The table lists the effective electron mass and band gap of 7 crystals of two elements, which I calculated with rVV10 in the unnamed code.

| crystal | structure | electron mass (mₑ) | band gap (eV) |
|---|---|---|---|
| PtS2 | CdI2 type | 0.265 | 0.32 |
| HgI2 | P4_2/nmc | 0.146 | 0.78 |
| Sn2O3 | C2/m | 0.340 | 0.86 |
| Ga2Se5 | C2/m | 0.174 | 0.87 |
| HfS2 | CdI2 type | 0.621 | 0.98 |
| PbF4 | C2/c | 0.404 | 1.20 |
| CF4 | C2/c | 0.667 | 9.01 |

The band gap ranges from 0.32 eV for PtS2 to 9.01 eV for CF4. The band gap and the effective electron mass tend to go together: a larger band gap mostly comes with a larger effective electron mass. HgI2 and PtS2 go against this. HgI2 has the larger band gap of the two (0.78 eV against 0.32 eV), but its effective electron mass of 0.146 mₑ is smaller than the 0.265 mₑ of PtS2.